I calculated band gap, effective hole mass and density for 8 crystals of four elements with PBE, using Quantum ESPRESSO 7.5. The results are collected in the table below.

| crystal | structure | band gap (eV) | hole mass (mₑ) | density (g/cm³) |
|---|---|---|---|---|
| LaLuAl2O6 | R32 | 4.967 | 0.95 | 7.3 |
| B3BiSbAs | P3m1 | 0.413 | 0.19 | 6.8 |
| Cd6TeSeS4 | C222 | 0.619 | 0.21 | 4.9 |
| ScAl2In2N5 | R3m | 1.080 | 0.64 | 4.9 |
| ScAlGa2O6 | P-6m2 | 2.434 | 0.70 | 4.7 |
| Cs2YAgF6 | Fm-3m | 3.351 | 2.52 | 4.6 |
| Cs2TaAgS4 | Fddd | 2.592 | 1.80 | 4.1 |
| Al5InAs5P | Cm | 1.454 | 0.23 | 3.8 |

The effective hole mass and the band gap tend to rise together: a larger effective hole mass usually comes with a larger band gap. An exception is ScAl2In2N5: its effective hole mass (0.64 mₑ) is larger than that of Al5InAs5P (0.23 mₑ), yet its band gap (1.080 eV) is smaller than that of Al5InAs5P (1.454 eV). I find the largest band gap for LaLuAl2O6 (4.967 eV) and the smallest for B3BiSbAs (0.413 eV). Some of these crystals exist only on paper, and calculations like these do not show whether they can all be made.